**Crystals that contain cadmium: minimum direct gaps**

For 14 crystals that contain cadmium we calculated the minimum direct gaps with r2SCAN+rVV10 in VASP, and the table collects those values. Before these calculations, the crystal structures had already been relaxed with PBEsol. Keep in mind that the mean atomic mass comes from the formula, not from the calculations.

```
crystal,structure,mean atomic mass (u),minimum direct gap (eV)
CdPbTeSe,R3m,131.55,1.169
Cd3HgTe4,R3m,131.03,0.553
SrCd2Sb2,P-3m1,111.19,0.420
Cd2TeSe,P-4m2,107.85,0.930
SrCd2As2,P-3m1,92.46,0.737
Cd2PbS3,I-4m2,88.03,1.578
Cd2HgS3,I-4m2,86.93,0.883
MgCdSe2,R-3m,73.66,1.352
Zn3CdHgS5,R3m,66.94,1.238
CdGeP2,I-42d,61.75,1.282
MgCdS2,I-42d,50.21,2.711
Mg2Cd3O5,Imm2,46.58,1.052
ZnGa4CdO8,F-43m,41.76,2.595
Sc2CdO4,R3m,38.05,3.530
```

Among these crystals, Sc2CdO4 has the largest minimum direct gap, 3.530 eV, while SrCd2Sb2 has the smallest, 0.420 eV. A crystal with a higher mean atomic mass here usually has a smaller minimum direct gap, though it isn't a strict rule. If you compare Cd2PbS3 with Mg2Cd3O5, it goes against the trend. Cd2PbS3 has the higher mean atomic mass (88.03 u against 46.58 u), and still its minimum direct gap (1.578 eV) is larger than that of Mg2Cd3O5 (1.052 eV). The 3 crystals that contain oxygen have a mean minimum direct gap of 2.392 eV, and the rest have one of 1.168 eV.